The minimum direct gap and effective electron mass given here for 7 crystals that contain silicon come from rev-vdW-DF2 calculations in VASP. The mean atomic mass is taken from the formula, not from any calculation.

<table>
<tr><th>crystal</th><th>structure</th><th>mean atomic mass (u)</th><th>minimum direct gap (eV)</th><th>electron mass (mₑ)</th></tr>
<tr><td>HfPtSi</td><td>half-Heusler</td><td>133.9</td><td>2.1</td><td>1.052</td></tr>
<tr><td>CdSiCl6</td><td>R3</td><td>44.1</td><td>3.6</td><td>0.645</td></tr>
<tr><td>SiSe2</td><td>Ibam</td><td>62.0</td><td>1.7</td><td>0.580</td></tr>
<tr><td>SiS2</td><td>P2_1/c</td><td>30.7</td><td>3.1</td><td>0.560</td></tr>
<tr><td>Si3GeO8</td><td>I-42m</td><td>23.7</td><td>4.0</td><td>0.497</td></tr>
<tr><td>SiCO4</td><td>Cmmm</td><td>17.3</td><td>2.1</td><td>0.435</td></tr>
<tr><td>SiS2</td><td>CdI2 type</td><td>30.7</td><td>1.9</td><td>0.370</td></tr>
</table>

Of these crystals, HfPtSi has the largest effective electron mass, at 1.052 mₑ, and SiS2 (CdI2 type) the smallest effective electron mass, at 0.370 mₑ. Where the effective electron mass is larger, the mean atomic mass is mostly higher as well. Si3GeO8 and SiS2 (CdI2 type) run against the tendency. Si3GeO8 has the larger effective electron mass, 0.497 mₑ against 0.370 mₑ, yet the lower mean atomic mass, 23.7 u against 30.7 u.